The following table summarises mean nearest-neighbour distance and surface energy for 8 films that contain calcium. The values were computed in UPET 0.3.1 at the PET-OMat-S+D3(BJ) level.

\begin{tabular}{lrrrr}
\hline
crystal & crystal structure & film & mean nearest-neighbour distance (Å) & surface energy (J/m²) \\
\hline
CaB6(110) & Pm-3m & 5.9 Å & 1.854 & 3.113 \\
CaSnO3(001) & Pnma & 11.2 Å & 2.112 & 1.459 \\
CaBe2As2(11-20) & P-3m1 & 7.6 Å & 2.355 & 0.984 \\
CaZrS3(010) & Pnma & 7.4 Å & 2.516 & 0.890 \\
Ca2IN(11-20) & R-3m & 5.6 Å & 2.535 & 0.875 \\
CaMgSi(010) & Pnma & 8.8 Å & 2.755 & 1.232 \\
Ca2TeSe(11-20) & R3m & 4.7 Å & 2.804 & 0.474 \\
CaMg2Bi2(0001) & P-3m1 & 22.8 Å & 2.957 & 0.703 \\
\hline
\end{tabular}

The mean nearest-neighbour distance and the surface energy tend to move in opposite directions, a larger mean nearest-neighbour distance usually being accompanied by a lower surface energy. An exception is seen for CaMgSi(010) and CaZrS3(010): CaMgSi(010) has the larger mean nearest-neighbour distance of the two (2.755 Å against 2.516 Å), yet its surface energy is higher (1.232 J/m² against 0.890 J/m²).